Calculated elastic constant C33, formation energy, elastic constant C11 and bulk modulus of crystals that contain sulfur

Here 7 crystals that contain sulfur are set side by side by their elastic constant C33, formation energy, elastic constant C11 and bulk modulus. Every value was computed with PBE+D3(BJ) using the unnamed code.

```
crystal         C33 (GPa)  formation energy (eV/atom)  C11 (GPa)  bulk modulus (GPa)
Ga3InS4 (P3m1)       36.5                     -0.6794       99.5                32.8
SnSeS (P3m1)         30.4                     -0.4468      113.1                34.7
Ge2SeS3 (P3m1)       32.9                     -0.2960      131.9                39.6
VSeS (P3m1)          53.0                     -0.8403      150.7                42.6
CeSO (P3m1)          58.9                     -2.5687      154.3                62.0
SiGeS4 (P-4m2)       27.7                     -0.5500      160.2                33.3
WSeS (P-3m1)         66.8                     -0.7511      226.0                61.2
```

The elastic constant C33 and the formation energy tend to pull in opposite directions: where the elastic constant C33 is higher, the formation energy is usually lower. The comparison between Ge2SeS3 and SiGeS4 breaks the pattern. The elastic constant C33 is 32.9 GPa for Ge2SeS3 and 27.7 GPa for SiGeS4, but the formation energy of Ge2SeS3, -0.2960 eV/atom, is higher than the -0.5500 eV/atom found for SiGeS4.

The highest formation energy in the table belongs to Ge2SeS3, at -0.2960 eV/atom, while CeSO sits at the other end with -2.5687 eV/atom. The 4 crystals in the table that contain selenium have a mean formation energy of -0.5836 eV/atom, compared with -1.2660 eV/atom for the rest.